Maximum atomic spin moment and density of states near the Fermi level of crystals that contain manganese: Calculated Values

Calculated with PBEsol in Quantum ESPRESSO, the maximum atomic spin moment and density of states near the Fermi level of 16 crystals that contain manganese are collected in the table below. Before these calculations, all structures had been relaxed with PBE. The mean atomic mass is not a calculated result but follows from the formula.

```
crystal      structure  mean atomic mass (u)  max. spin moment of an atom (μB)  DOS within 0.2 eV of the Fermi level (states/eV per atom)
LaMnPb2         I4/mmm                   152                             3.834                                                      0.781
SrMnPb2         I4/mmm                   139                             3.806                                                      0.777
MnFe2Pd3        P4/mmm                    81                             3.797                                                      0.732
MnFe3Pd2Pt2       P4mm                   103                             3.707                                                      0.688
MnCoNi3Pd3        Pmm2                    76                             3.659                                                      1.127
MnInNi2        Heusler                    72                             3.549                                                      0.691
MnFe3Ni2Pd2       P4mm                    69                             3.467                                                      0.783
MnCu5             P2/m                    62                             3.335                                                      0.469
NbMnO4           I-4m2                    35                             3.278                                                      0.253
MnFeNi6         P4/mmm                    58                             3.232                                                      0.720
MnFeCoNi          Pmmm                    57                             3.168                                                      0.891
Sr2MnCoO6       P4/mmm                    39                             2.282                                                      0.564
MnAl2Co         P4/mmm                    42                             2.254                                                      0.442
MnAl2Cu         P4/mmm                    43                             2.219                                                      0.419
MnMoN            I-4m2                    55                             2.200                                                      0.587
YMn2Ge2C        P4/mmm                    59                             0.553                                                      0.676
```

The mean atomic mass and the maximum atomic spin moment mostly rise together across the table. The tendency fails for YMn2Ge2C and NbMnO4. Although YMn2Ge2C has the higher mean atomic mass, 59 u against 35 u, its maximum atomic spin moment of 0.553 μB is smaller than the 3.278 μB of NbMnO4. The largest maximum atomic spin moment in the table belongs to LaMnPb2, at 3.834 μB, and the smallest to YMn2Ge2C, at 0.553 μB.